Here we look at 8 crystals with the cubic perovskite structure. Their shortest interatomic distance and band gap were calculated with PBEsol, using the unnamed code, and are collected in the table. Unlike the other columns, the mean atomic mass comes straight from the formula and not from the calculations.

```
crystal  shortest distance (Å)  mean atomic mass (u)  band gap (eV)
SrCoO3                   1.885                  38.9           0.00
SrMoO3                   1.975                  46.3           0.00
SnPbO3                   2.036                  74.8           1.41
BaSnO3                   2.061                  60.8           0.86
SrSnS3                   2.488                  60.5           0.00
CsGeBr3                  2.737                  89.1           0.35
CsSnBr3                  2.882                  98.3           0.22
CsPbBr3                  2.936                 116.0           1.44
```

In the series CsGeBr3 0.35 eV, CsSnBr3 0.22 eV, CsPbBr3 1.44 eV, only one element changes, but the band gap neither rises nor falls all the way. Crystals with a larger band gap mostly have a higher mean atomic mass as well. Check SnPbO3 and CsSnBr3 for yourself. SnPbO3 has the larger band gap (1.41 eV, against 0.22 eV for CsSnBr3), yet its mean atomic mass (74.8 u) is lower than that of CsSnBr3 (98.3 u). Splitting the table helps: the 3 crystals that contain strontium average 0.00 eV in band gap, while the others average 0.86 eV.